## Change in volume per atom and distance to the site's neighbours for point defects in crystals that contain gallium

The calculations covered 11 point defects in crystals that contain gallium. They were done in MACE 0.3.16 with MACE-MPA-0. The table records the change in volume per atom and distance to the site's neighbours for each.

```json
[
  {"crystal": "Al6GaN7", "crystal structure": "R3m", "defect": "16.7% Hg", "change in volume (%)": 6.23, "mean distance to neighbours (Å)": 2.2628},
  {"crystal": "GaInCu2O4", "crystal structure": "Pmma", "defect": "Hg-doped, cell of 32 atoms", "change in volume (%)": 4.66, "mean distance to neighbours (Å)": 2.3544},
  {"crystal": "Ga2SbP", "crystal structure": "P3m1", "defect": "Sn-doped, cell of 36 atoms", "change in volume (%)": -0.10, "mean distance to neighbours (Å)": 2.6139},
  {"crystal": "EuAl2GaAs", "crystal structure": "P3m1", "defect": "Hg-doped, cell of 30 atoms", "change in volume (%)": 1.05, "mean distance to neighbours (Å)": 2.9156},
  {"crystal": "GaFe3", "crystal structure": "Cu3Au type", "defect": "12.5% Zn", "change in volume (%)": -0.17, "mean distance to neighbours (Å)": 2.5819},
  {"crystal": "Ti2GaC", "crystal structure": "P6_3/mmc", "defect": "25% Si", "change in volume (%)": 4.54, "mean distance to neighbours (Å)": 2.5765},
  {"crystal": "ScGaIn2O6", "crystal structure": "R3", "defect": "Al-doped, cell of 40 atoms", "change in volume (%)": -0.82, "mean distance to neighbours (Å)": 1.9796},
  {"crystal": "GaInAsP", "crystal structure": "Cm", "defect": "16.7% Se", "change in volume (%)": 0.07, "mean distance to neighbours (Å)": 2.7104},
  {"crystal": "GaInAsN", "crystal structure": "P3m1", "defect": "O-doped, +2.4% biaxial strain in the (0001) plane, cell of 36 atoms", "change in volume (%)": 0.12, "mean distance to neighbours (Å)": 2.3728},
  {"crystal": "GaAs", "crystal structure": "wurtzite", "defect": "25% Fe", "change in volume (%)": -3.68, "mean distance to neighbours (Å)": 2.3997},
  {"crystal": "NbGa3", "crystal structure": "I4/mmm", "defect": "20% Mo", "change in volume (%)": -0.73, "mean distance to neighbours (Å)": 2.8137}
]
```

The change in volume per atom ranged from −3.68 % for GaAs with 25% Fe to 6.23 % for Al6GaN7 with 16.7% Hg. Knowing the change in volume per atom did not help to predict the distance to the site's neighbours here. The two were not clearly related. Among the crystals that contain arsenic, 4 in all, the change in volume per atom averaged −0.61 %. The remaining crystals averaged 1.94 %.